Each row gives one of 13 crystals of space group Pm that contain germanium. The columns hold the density, longitudinal speed of sound and mean nearest-neighbour distance, as calculated with MACE-MPA-0 in MACE.

```
crystal       density (g/cm³)  longitudinal speed of sound (km/s)  mean nearest-neighbour distance (Å)
Pt5IrSiGe2             16.082                                3.63                                2.458
Cd2GeSnAsP3             4.679                                3.94                                2.474
Ni3PtSiGe3              9.054                                4.73                                2.374
CoNi2IrGe4              9.622                                4.76                                2.385
BaZrAl4SiGe3            4.457                                4.82                                2.606
Co2NiIrGe4              9.707                                4.85                                2.385
CoNi2PdGe4              8.346                                4.85                                2.380
Pt2Ru2Si3Ge            10.435                                5.05                                2.418
Ni2Pd2Si3Ge             7.308                                5.64                                2.377
Hf2SiGeO8               7.569                                6.86                                1.914
HfSi2GeO8               6.333                                8.28                                1.847
ZrSi2GeO8               4.984                                9.10                                1.849
TiSi2GeO8               4.642                                9.74                                1.835
```

The highest longitudinal speed of sound here is 9.74 km/s, for TiSi2GeO8. The lowest is 3.63 km/s, for Pt5IrSiGe2. In this table, the longitudinal speed of sound tends to be lower where the mean nearest-neighbour distance is larger.

Pt2Ru2Si3Ge and Ni3PtSiGe3 do not fit the tendency. The mean nearest-neighbour distance is 2.418 Å for Pt2Ru2Si3Ge and 2.374 Å for Ni3PtSiGe3. The longitudinal speed of sound is 5.05 km/s for Pt2Ru2Si3Ge and 4.73 km/s for Ni3PtSiGe3, so the longitudinal speed of sound of Pt2Ru2Si3Ge is higher. In the series TiSi2GeO8 9.74 km/s, ZrSi2GeO8 9.10 km/s, HfSi2GeO8 8.28 km/s, one element moves down its group of the periodic table. The longitudinal speed of sound falls at each step.